This entry collects the density and volume per atom of 12 crystals of four elements. The values are results of r2SCAN calculations performed with the unnamed plane-wave code. Unlike the other columns, the mean atomic mass requires no calculation, being fixed by the formula.

| crystal | structure | mean atomic mass (u) | density (g/cm³) | volume per atom (Å³) |
|---|---|---|---|---|
| KNa2AsO4 | I-42m | 28.00 | 3.128 | 14.9 |
| Mg2ZnCdO4 | C2/m | 36.30 | 5.734 | 10.5 |
| MnAlCoSi | F-43m | 42.23 | 6.444 | 10.9 |
| Sr2HfTiO6 | I4/m | 49.76 | 6.463 | 12.8 |
| NaZr2BiO6 | R3 | 51.04 | 6.205 | 13.7 |
| TaVCN | Cm | 64.48 | 10.657 | 10.0 |
| Si3SnSe7S | P1 | 65.65 | 3.959 | 27.5 |
| Ti3Nb3SiGe2 | P-62m | 66.18 | 6.772 | 16.2 |
| Al3NiAgIr | P4mm | 73.29 | 8.810 | 13.8 |
| Hf4TiC2N3 | R3m | 82.79 | 11.876 | 11.6 |
| MgScTlAg | F-43m | 95.38 | 7.698 | 20.6 |
| Gd2MnCoPb2 | P-4m2 | 140.46 | 9.723 | 24.0 |

The density ranges from 3.128 g/cm³ for KNa2AsO4 to 11.876 g/cm³ for Hf4TiC2N3. As a rule, the density and the mean atomic mass rise together in this table, although individual crystals may depart from this. Compare MnAlCoSi and Si3SnSe7S: the density is higher for MnAlCoSi (6.444 g/cm³ against 3.959 g/cm³), whereas the mean atomic mass of MnAlCoSi is lower (42.23 u against 65.65 u). This does not follow the tendency. Despite having heavier atoms, Si3SnSe7S has the lower density. Its volume per atom is 27.5 Å³, against 10.9 Å³ for MnAlCoSi, and this accounts for the difference. A further exception is found in TaVCN and MgScTlAg: TaVCN has the higher density (10.657 g/cm³ against 7.698 g/cm³), yet its mean atomic mass (64.48 u) is lower than that of MgScTlAg (95.38 u). The lower density of MgScTlAg compared with TaVCN follows from its volume per atom. At 20.6 Å³ against 10.0 Å³, this outweighs the heavier atoms of MgScTlAg.